### Substitution energy and distance to the site's neighbours for phosphorus-doped crystals that contain carbon

This memo covers 15 phosphorus-doped crystals that contain carbon. Their substitution energy and distance to the site's neighbours were calculated with VASP 6.6.1 using PBE, and the results are tabulated below.

```
crystal,crystal structure,defect,substitution energy (eV),mean distance to neighbours (Å)
Si5SnC6,Cm,"P-doped, cell of 24 atoms",2.58,2.249
LaB4C2,Amm2,"P-doped, cell of 28 atoms",1.76,1.977
SiC,zinc blende,"P-doped, cell of 32 atoms",1.45,1.829
MgC2,I4/mmm,"P-doped, cell of 24 atoms",1.38,1.606
Nb2W3C2N3,P-6m2,"P-doped, cell of 40 atoms",1.22,2.345
Nb2WCN2,P3m1,"P-doped, cell of 24 atoms",1.08,2.342
Si3GeC2,Cmc2_1,"P-doped, cell of 24 atoms",0.89,2.243
Ti2CS,P6_3/mmc,"P-doped, cell of 32 atoms",0.72,2.345
Zr2CS,P6_3/mmc,"P-doped, cell of 32 atoms",0.30,2.493
ZrC,rock salt,"P-doped, cell of 32 atoms",0.07,2.488
NbSiC2,P6_3mc,"P-doped, cell of 32 atoms",-0.18,2.278
TaSiC2,P-4m2,"P-doped, cell of 32 atoms",-0.26,2.411
Sc2Nb2BC,Cm,"P-doped, cell of 24 atoms",-0.64,2.464
Si7C,P-43m,"P-doped, cell of 32 atoms",-1.51,2.399
In2TeC,R3m,"P-doped, cell of 28 atoms",-2.64,2.670
```

The distance to the site's neighbours ranges from 1.606 Å for P-doped MgC2 to 2.670 Å for P-doped In2TeC. On the whole, crystals with a higher substitution energy have a smaller distance to the site's neighbours. Compare P-doped Zr2CS with P-doped Si7C: substitution energy 0.30 eV against -1.51 eV, distance to the site's neighbours 2.493 Å against 2.399 Å. Here the higher substitution energy comes with a larger distance to the site's neighbours, contrary to the tendency. P-doped Si5SnC6 and P-doped MgC2 are a further exception: P-doped Si5SnC6 has the higher substitution energy (2.58 eV against 1.38 eV), yet its distance to the site's neighbours, at 2.249 Å, is larger than that of P-doped MgC2 at 1.606 Å.

Energies are for neutral defects, referenced to the pure elements as the source and sink of atoms.